# Density, band gap and volume per atom for a set of crystals that contain barium

The data cover 10 crystals that contain barium. For each one the table gives the density, band gap and volume per atom. We calculated them with revTPSS, using VASP 6.6.1.

```
crystal           structure  density (g/cm³)  band gap (eV)  volume per atom (Å³)
BaHfAl2O6            P4/mmm            7.408            2.1                10.441
Ba2ZnTeO6             Fm-3m            6.842            0.8                13.678
Ba2TaBiO6               R-3            7.925            2.5                15.937
BaSb2O6               P-31m            5.486            3.2                16.037
BaPbO3     cubic perovskite            8.040            0.0                16.214
BaO               rock salt            5.852            2.0                21.752
BaAl2           cubic Laves            4.259            0.0                24.861
BaSi2                P4_132            4.276            0.0                25.048
Ba3PN                 Pm-3m            4.769            0.0                31.823
Ba3BiN                Pm-3m            6.101            0.0                34.565
```

The volume per atom is almost equal for BaSb2O6 and BaPbO3, at 16.037 Å³ and 16.214 Å³. The band gap is not: 3.2 eV for BaSb2O6, 0.0 eV for BaPbO3. As a rule of thumb, a larger volume per atom comes with a smaller band gap in this table. Some crystals do not follow it. The trend does not hold for BaSb2O6 and BaHfAl2O6. Volume per atom: 16.037 Å³ for BaSb2O6, 10.441 Å³ for BaHfAl2O6. Band gap: 3.2 eV for BaSb2O6, 2.1 eV for BaHfAl2O6. So BaSb2O6 has the larger volume per atom, but its band gap is larger. For the 6 crystals that contain oxygen, the band gap averages 1.8 eV. For the remaining crystals it averages 0.0 eV.